The lattice parameter b, lattice parameter a and density shown here were calculated for 6 crystals of space group Immm that contain chlorine with UPET at the PET-MAD-S 1.6 level. The mean atomic masses were not computed but derived from the formulas.

```
crystal       b (Å)  a (Å)  density (g/cm³)  mean atomic mass (u)
Rb2CdICl3    5.7985   5.32              3.4                  73.8
Rb2CdI3Cl    5.8594   5.32              4.1                  99.9
Cs3BrCl2     7.1075   5.01              3.4                  91.6
K3Na2Cl5     6.1109   4.19              2.1                  34.1
Na4AgBr2Cl3  5.7483   4.06              3.3                  46.6
Li4AgBr2Cl3  5.4063   3.79              3.4                  40.2
```

Mean atomic mass and lattice parameter a mostly change together, with higher mean atomic masses going along with larger lattice parameters a. Compare Cs3BrCl2 and Rb2CdICl3. With 91.6 u, the mean atomic mass of Cs3BrCl2 is higher than the 73.8 u of Rb2CdICl3, yet its lattice parameter a, 5.01 Å, is smaller than 5.32 Å. The 3 crystals that contain bromine have a mean lattice parameter a of 4.29 Å, the others one of 4.94 Å.